Crystals that contain nitrogen: effective electron masses

This table covers 8 crystals that contain nitrogen. Its columns give the effective electron masses, computed with RPBE using SIESTA 5.4.2. The structures were relaxed beforehand. That was done with r2SCAN. The mean atomic mass is not a calculated result. It follows directly from the formula.

```
crystal,structure,mean atomic mass (u),electron mass (mₑ)
Sn3N4,P31c,58.88,0.107
Sc2AlIn3N6,Fmmm,45.45,0.135
Ge3N4,P31c,39.13,0.265
SiGe5N8,Pm,35.95,0.321
LaTiNO2,Pmma,46.56,0.470
LaZrNO2,Pmma,55.23,0.526
LaHfNO2,Pmma,72.68,0.586
Si3N4,P31c,20.04,0.684
```

Si3N4 has the largest effective electron mass here, 0.684 mₑ. Sn3N4 has the smallest, 0.107 mₑ. Does the mean atomic mass follow the effective electron mass? In this table, not in any clear way.

Group the crystals. The 3 that contain lanthanum have a mean effective electron mass of 0.527 mₑ. The remaining ones have a mean of 0.302 mₑ. Go down a group with one element: LaTiNO2 0.470 mₑ, LaZrNO2 0.526 mₑ, LaHfNO2 0.586 mₑ. The effective electron mass climbs steadily along the way.